## Formation energy and Fermi velocity for a set of crystals that contain hafnium

Each row of the table below is one of 10 crystals that contain hafnium. The columns give the formation energy and Fermi velocity, which we calculated with RPBE in VASP 6.6.1.

<table>
<tr><th>crystal</th><th>structure</th><th>formation energy (eV/atom)</th><th>mean Fermi velocity (×10⁵ m/s)</th></tr>
<tr><td>HfN</td><td>rock salt</td><td>-1.56</td><td>10.51</td></tr>
<tr><td>ZrHfN2</td><td>P-6m2</td><td>-1.54</td><td>5.61</td></tr>
<tr><td>Hf2PN</td><td>R-3m</td><td>-1.25</td><td>4.13</td></tr>
<tr><td>HfNbN2</td><td>P-6m2</td><td>-1.17</td><td>4.37</td></tr>
<tr><td>HfTaC2</td><td>P-6m2</td><td>-0.68</td><td>4.04</td></tr>
<tr><td>HfMoN2</td><td>P-6m2</td><td>-0.66</td><td>2.67</td></tr>
<tr><td>Hf2Cd</td><td>I4/mmm</td><td>-0.07</td><td>3.30</td></tr>
<tr><td>ZrHf</td><td>Cmmm</td><td>0.11</td><td>3.42</td></tr>
<tr><td>HfNb3</td><td>P-6m2</td><td>0.28</td><td>3.53</td></tr>
<tr><td>HfTa3</td><td>P-6m2</td><td>0.28</td><td>3.31</td></tr>
</table>

Looking down the Fermi velocity column, we found the largest value for HfN (10.51 ×10⁵ m/s) and the smallest for HfMoN2 (2.67 ×10⁵ m/s). When we sorted the crystals by formation energy, the Fermi velocity mostly went the other way: where the formation energy was higher, the Fermi velocity was usually lower. The trend did not hold for every pair. HfNb3 had the higher formation energy (0.28 eV/atom against -0.66 eV/atom), yet its Fermi velocity (3.53 ×10⁵ m/s) was higher than that of HfMoN2 (2.67 ×10⁵ m/s). A close look at HfN and ZrHfN2 was useful. Their formation energy was almost equal, -1.56 eV/atom and -1.54 eV/atom, yet the Fermi velocity was 10.51 ×10⁵ m/s for HfN and 5.61 ×10⁵ m/s for ZrHfN2. The mean Fermi velocity was 5.46 ×10⁵ m/s for the 5 crystals that contain nitrogen and 3.52 ×10⁵ m/s for all the others.